The table below lists the mean nearest-neighbour distance and minimum direct gap of 9 crystals that contain yttrium, as calculated with r2SCAN+rVV10 in the unnamed plane-wave code.

| crystal | structure | mean nearest-neighbour distance (Å) | minimum direct gap (eV) |
|---|---|---|---|
| Y2Bi2Te3S3 | Pm | 2.803 | 0.9 |
| CsY2CuS4 | Cmcm | 2.608 | 1.2 |
| NaY2CuS4 | Cmcm | 2.547 | 1.2 |
| LiYS2 | I-42d | 2.511 | 3.5 |
| YGa2N3 | P-3m1 | 2.199 | 1.8 |
| YNbO4 | C2/m | 1.967 | 4.4 |
| LaYGa2O6 | I-42m | 2.042 | 4.1 |
| YCuO2 | P6_3/mmc | 1.922 | 3.0 |
| YPO4 | I4_1/amd | 1.667 | 6.8 |

Among these crystals, Y2Bi2Te3S3 has the largest mean nearest-neighbour distance and YPO4 the smallest. On the whole, crystals with a larger minimum direct gap have a smaller mean nearest-neighbour distance. The tendency does not hold in every case. Compare LaYGa2O6 and YCuO2: the former has the larger minimum direct gap (4.1 eV against 3.0 eV), but its mean nearest-neighbour distance is larger (2.042 Å against 1.922 Å).